I ran LDA calculations in VASP 6.6.1 for 6 crystals that contain bismuth, and the table collects the resulting volume per atom and density.

```json
[
  {"crystal": "LuBi2ClO4", "structure": "P4/mmm", "volume per atom (Å³)": 15.55, "density (g/cm³)": 9.2},
  {"crystal": "LiBi", "structure": "P6_3/mmc", "volume per atom (Å³)": 26.28, "density (g/cm³)": 6.8},
  {"crystal": "CsMgBiO3", "structure": "R3m", "volume per atom (Å³)": 21.50, "density (g/cm³)": 5.3},
  {"crystal": "LaBi", "structure": "CsCl type", "volume per atom (Å³)": 30.71, "density (g/cm³)": 9.4},
  {"crystal": "CuBiSeO", "structure": "P4/nmm", "volume per atom (Å³)": 16.44, "density (g/cm³)": 9.3},
  {"crystal": "Li3YBi2", "structure": "P-3m1", "volume per atom (Å³)": 21.08, "density (g/cm³)": 6.9}
]
```

The volume per atom does not say much about the density here. The two do not follow any clear pattern. The relation used here is simple. Density equals mean atomic mass over volume per atom, and with u and Å³ as units the factor 1.6605 converts the result to g/cm³. Looking at the density, the range runs from 5.3 g/cm³ for CsMgBiO3 up to 9.4 g/cm³ for LaBi.

Some of these crystals exist only on paper, and calculations like these do not show whether all of them can be made.